Each of the 12 films with (010) faces that contain carbon in the table was calculated with PET-OMat-S in UPET, and the rows give the resulting mean nearest-neighbour distance and surface energy.

| crystal | crystal structure | film | mean nearest-neighbour distance (Å) | surface energy (J/m²) |
|---|---|---|---|---|
| YCoC2(010) | Amm2 | 9.0 Å | 1.8015 | 2.28 |
| Ti5VC6(010) | C2/m | 4.5 Å | 2.0855 | 3.45 |
| Nb2WCN2(010) | Amm2 | 4.4 Å | 2.1226 | 2.74 |
| HfTa2NbC4(010) | C2/m | 7.9 Å | 2.1642 | 3.03 |
| HfTiC(010) | Cmmm | 7.6 Å | 2.1675 | 2.08 |
| Hf4CN3(010) | C2/m | 8.1 Å | 2.1681 | 2.55 |
| Ta2NbC3(010) | Immm | 4.4 Å | 2.1699 | 1.42 |
| Si3Ge4C(010) | Cm | 9.4 Å | 2.1730 | 0.80 |
| Zr4CN3(010) | C2/m | 8.1 Å | 2.1916 | 2.50 |
| HfTaNbC3(010) | Imm2 | 6.7 Å | 2.2102 | 1.40 |
| ZrHf3CN(010) | Amm2 | 3.8 Å | 2.2254 | 1.89 |
| Ta2SeC(010) | Imm2 | 8.1 Å | 2.2927 | 1.72 |

In the surface energy column, the top value is found for Ti5VC6(010) and the bottom value for Si3Ge4C(010), 3.45 J/m² and 0.80 J/m² respectively. In most pairs of crystals, the one with the higher surface energy has the smaller mean nearest-neighbour distance. The tendency does not hold for HfTa2NbC4(010) compared with YCoC2(010). With 3.03 J/m² its surface energy is higher than the 2.28 J/m² of YCoC2(010), while its mean nearest-neighbour distance of 2.1642 Å is larger than 1.8015 Å. Likewise, the surface energy of ZrHf3CN(010) is higher than that of Si3Ge4C(010), with 1.89 J/m² against 0.80 J/m², while the mean nearest-neighbour distance of ZrHf3CN(010) is larger, at 2.2254 Å against 2.1730 Å.